Below are the densities of states near the Fermi level of 12 crystals of space group Cmmm. These were computed, not measured. We used PBE as run in FLEUR. The crystal structures had been relaxed with PBEsol before these calculations. The mean atomic mass was not a result of the calculations. It followed from the formula.

```json
[
  {"crystal": "Al3Cu", "DOS within 0.2 eV of the Fermi level (states/eV per atom)": 0.35, "mean atomic mass (u)": 36.1},
  {"crystal": "ZrTi3N4", "DOS within 0.2 eV of the Fermi level (states/eV per atom)": 0.42, "mean atomic mass (u)": 36.4},
  {"crystal": "NbRuO4", "DOS within 0.2 eV of the Fermi level (states/eV per atom)": 0.67, "mean atomic mass (u)": 43.0},
  {"crystal": "Ti2GeO", "DOS within 0.2 eV of the Fermi level (states/eV per atom)": 0.35, "mean atomic mass (u)": 46.1},
  {"crystal": "AlGa", "DOS within 0.2 eV of the Fermi level (states/eV per atom)": 0.39, "mean atomic mass (u)": 48.4},
  {"crystal": "AlSbSe2O2", "DOS within 0.2 eV of the Fermi level (states/eV per atom)": 0.35, "mean atomic mass (u)": 56.4},
  {"crystal": "HfWO4", "DOS within 0.2 eV of the Fermi level (states/eV per atom)": 0.70, "mean atomic mass (u)": 71.1},
  {"crystal": "NbAl2Ru3", "DOS within 0.2 eV of the Fermi level (states/eV per atom)": 0.35, "mean atomic mass (u)": 75.0},
  {"crystal": "BaCd2S3", "DOS within 0.2 eV of the Fermi level (states/eV per atom)": 0.08, "mean atomic mass (u)": 76.4},
  {"crystal": "Hf2TiTaN4", "DOS within 0.2 eV of the Fermi level (states/eV per atom)": 0.40, "mean atomic mass (u)": 80.2},
  {"crystal": "TaAlCo", "DOS within 0.2 eV of the Fermi level (states/eV per atom)": 0.78, "mean atomic mass (u)": 89.0},
  {"crystal": "ZrPb2O", "DOS within 0.2 eV of the Fermi level (states/eV per atom)": 0.62, "mean atomic mass (u)": 130.4}
]
```

The density of states near the Fermi level was highest for TaAlCo (0.78 states/eV per atom) and lowest for BaCd2S3 (0.08 states/eV per atom). In these crystals, the density of states near the Fermi level did not follow the mean atomic mass in any clear way.